For 10 crystals that contain arsenic, static permittivity, formation energy and Young's modulus were calculated with PBE+D3(BJ) in VASP and are tabulated below.

```
crystal          static relative permittivity  formation energy (eV/atom)  Young's modulus (GPa)
Be2AsI (P3m1)                            9.15                       −0.14                     58
AlAs (wurtzite)                         11.25                       −0.41                     99
AsPI6 (R3)                              19.82                       −0.45                     24
AsI3 (P-31m)                            21.71                       −0.52                     18
AsI3 (R-3)                              19.11                       −0.52                     24
SbAsI6 (R3)                             17.82                       −0.59                     21
SbAsI3Cl3 (P3)                          12.88                       −0.70                     12
HfAsI (P3m1)                            20.32                       −0.82                     57
ZrAsBr (P3m1)                           23.25                       −1.00                     51
Sb2AsPO8 (Pm)                           27.06                       −1.61                     61
```

Extremes of static permittivity: Sb2AsPO8 at 27.06 and Be2AsI at 9.15. Where the formation energy is higher, the static permittivity is usually lower. The trend does not hold for AsPI6 and SbAsI3Cl3: with a higher formation energy (−0.45 eV/atom against −0.70 eV/atom), AsPI6 has a higher static permittivity (19.82 against 12.88).